**Table of ionisation energy, electron affinity, minimum direct gap and mean nearest-neighbour distance for films that contain oxygen**

I have now computed ionisation energy, electron affinity, minimum direct gap and mean nearest-neighbour distance for 14 films that contain oxygen with PBEsol, running VASP 6.6.1, and the results are collected in the following table.

| crystal | crystal structure | film | ionisation energy (eV) | electron affinity (eV) | minimum direct gap (eV) | mean nearest-neighbour distance (Å) |
|---|---|---|---|---|---|---|
| CuAgO(100) | P4_322 | 4.4 Å | 5.346 | 5.10 | 0.2 | 1.90 |
| TiGeO4(010) | Cmmm | 9.6 Å | 7.478 | 6.74 | 0.7 | 1.88 |
| MgZnO2(100) | Pmmn | 9.0 Å | 4.888 | 4.02 | 0.9 | 2.03 |
| ZnO(10-10) | – | 8 Å, O at the surface | 5.854 | 4.87 | 1.0 | 1.90 |
| ZrGeO4(010) | Cmmm | 6.7 Å | 7.527 | 5.68 | 1.8 | 1.91 |
| BaCeO3(001) | Pnma | 12.4 Å | 5.114 | 3.03 | 2.1 | 2.27 |
| ZrO2(010) | P2_1/c | 10.4 Å | 3.598 | 1.51 | 2.1 | 2.04 |
| Y2O3(010) | Pccn | 12.1 Å | 4.140 | 1.89 | 2.5 | 2.12 |
| La2SO2(11-20) | P-3m1 | 8.0 Å | 4.235 | 1.73 | 2.7 | 2.40 |
| HfSO(001) | P2_13 | 5.7 Å | 5.743 | 3.16 | 2.7 | 2.09 |
| YTaO4(100) | P2_1 | 15.3 Å | 6.826 | 3.98 | 2.9 | 2.01 |
| ZrHfO4(110) | I4_1/a | 5.4 Å | 5.306 | 2.44 | 2.9 | 2.05 |
| TiO2(110) | C2/m | 3.6 Å | 7.536 | 4.36 | 3.2 | 1.81 |
| ZrTiO4(010) | P2_1/m | 5.8 Å | 7.526 | 3.50 | 4.0 | 1.86 |

Of the crystals in the table, TiGeO4(010) has the largest electron affinity (6.74 eV) and ZrO2(010) the smallest electron affinity (1.51 eV). I see a general tendency for a higher ionisation energy to go with a larger electron affinity. The trend does not hold for ZrTiO4(010) and CuAgO(100). Although the ionisation energy of ZrTiO4(010) is higher (7.526 eV compared with 5.346 eV), its electron affinity of 3.50 eV is smaller than the 5.10 eV of CuAgO(100). I split the table: the mean electron affinity is 4.87 eV for the 3 crystals that contain titanium and 3.40 eV for the remaining ones. I compared TiGeO4(010) and TiO2(110), whose ionisation energy is almost the same at 7.478 eV and 7.536 eV. Their electron affinity, however, is clearly different, 6.74 eV for the first and 4.36 eV for the second.